## Effective electron mass and band gap across crystals that contain silicon

SIESTA calculations with PW91 give the effective electron mass and band gap of the 12 crystals that contain silicon listed here. Geometries come from an earlier relaxation with PBEsol. Band gaps from PW91 are usually smaller than measured ones.

```
crystal            electron mass (mₑ)  band gap (eV)
Si3N4 (P31c)                    0.680            4.6
HfSiGeO6 (P1)                   0.613            4.5
ZrSi2GeO8 (C2)                  0.742            4.4
LaTaSi2O8 (I-4m2)               2.181            3.0
MgZnSiO4 (Imma)                 0.342            2.9
Hf2SiSnO8 (Pm)                  0.433            2.6
Mg2ZrSiO6 (Pmm2)                0.415            2.5
In2SiGeO7 (Cm)                  0.298            2.5
Si2Ge3SnN8 (Pm)                 0.311            2.2
SiGe3Sn2N8 (Pm)                 0.228            1.4
SiSn2CO8 (P3m1)                 0.415            1.1
SiGe (Imm2)                     0.255            0.5
```

The effective electron mass is largest for LaTaSi2O8, at 2.181 mₑ, and smallest for SiGe3Sn2N8, at 0.228 mₑ. Effective electron mass and band gap tend to increase together across the table. Counter to this, the band gap of SiSn2CO8 (1.1 eV) is smaller than that of In2SiGeO7 (2.5 eV), although SiSn2CO8 has the larger effective electron mass (0.415 mₑ against 0.298 mₑ).